The calculated effective hole mass, formation energy, effective electron mass and minimum direct gap of a set of crystals of four elements

Using PBEsol in VASP, we calculated the effective hole mass, formation energy, effective electron mass and minimum direct gap of 9 crystals of four elements, and the results are collected in the table below.

| crystal | structure | hole mass (mₑ) | formation energy (eV/atom) | electron mass (mₑ) | minimum direct gap (eV) |
|---|---|---|---|---|---|
| Al2InSb2As | I-4m2 | 0.092 | −0.1561 | 0.044 | 0.34 |
| CsAg2PS4 | I-42m | 0.680 | −0.4705 | 0.227 | 1.79 |
| Al2AgAsSe2 | I-4m2 | 0.280 | −0.5032 | 0.129 | 0.78 |
| Be4CdSe3S2 | I-4m2 | 0.711 | −0.7975 | 0.343 | 2.04 |
| LaTaSn2O6 | R-3 | 0.666 | −2.3800 | 0.467 | 2.47 |
| Al2SiSnO6 | R3 | 1.723 | −2.4252 | 0.686 | 2.31 |
| BaTiSO2 | P4/mmm | 0.573 | −2.4653 | 0.330 | 0.79 |
| LaScAl2O6 | Fm-3m | 0.694 | −3.1962 | 0.705 | 1.78 |
| Sr2ZrHfO6 | P4/m | 1.218 | −3.4474 | 0.503 | 3.56 |

No crystal in the table has a formation energy above that of Al2InSb2As, which comes to −0.1561 eV/atom, and none falls below that of Sr2ZrHfO6, at −3.4474 eV/atom. The effective electron mass and the formation energy pull in opposite directions for most of these crystals, a larger effective electron mass generally coming with a lower formation energy.

One pair that breaks the pattern is LaTaSn2O6 and BaTiSO2. Although LaTaSn2O6 has a larger effective electron mass (0.467 mₑ, compared with 0.330 mₑ for BaTiSO2), its formation energy is higher (−2.3800 eV/atom, compared with −2.4653 eV/atom). A mean formation energy of −2.7828 eV/atom for the 5 crystals that contain oxygen compares with −0.4818 eV/atom for all the others.